**Calculated minimum direct gaps for crystals that contain tellurium**

Using VASP and DD-r2SCANH, I worked out the minimum direct gaps of 10 crystals that contain tellurium. The results are gathered in the table. The geometries were relaxed beforehand, using r2SCAN. No calculation lies behind the mean atomic mass. The formula fixes it. I should add that calculations of this kind say nothing about whether every one of these crystals can be made. Some exist only on paper.

| crystal | mean atomic mass (u) | minimum direct gap (eV) |
|---|---|---|
| TeSeO4 (Ima2) | 45 | 4.946 |
| BeTe (zinc blende) | 68 | 4.814 |
| Bi2TeO6 (Cmce) | 71 | 3.208 |
| La4TeSO4 (Cmmm) | 78 | 3.953 |
| Mg2AlCuTe4 (I-42m) | 81 | 2.728 |
| InCu2BTe4 (I-4) | 95 | 1.494 |
| MgCdTe2 (R3m) | 98 | 2.547 |
| Rb2Te (antifluorite) | 100 | 3.838 |
| Bi4TeSO4 (Cmmm) | 106 | 1.890 |
| CdTe (zinc blende) | 120 | 1.640 |

- Crystals with a larger minimum direct gap mostly turn out to have a lower mean atomic mass.
- The tendency does not hold for Rb2Te compared with Mg2AlCuTe4. Although the minimum direct gap of Rb2Te is larger (3.838 eV against 2.728 eV), its mean atomic mass, 100 u, is higher than the 81 u of Mg2AlCuTe4.
- The minimum direct gaps range from 1.494 eV for InCu2BTe4 up to 4.946 eV for TeSeO4.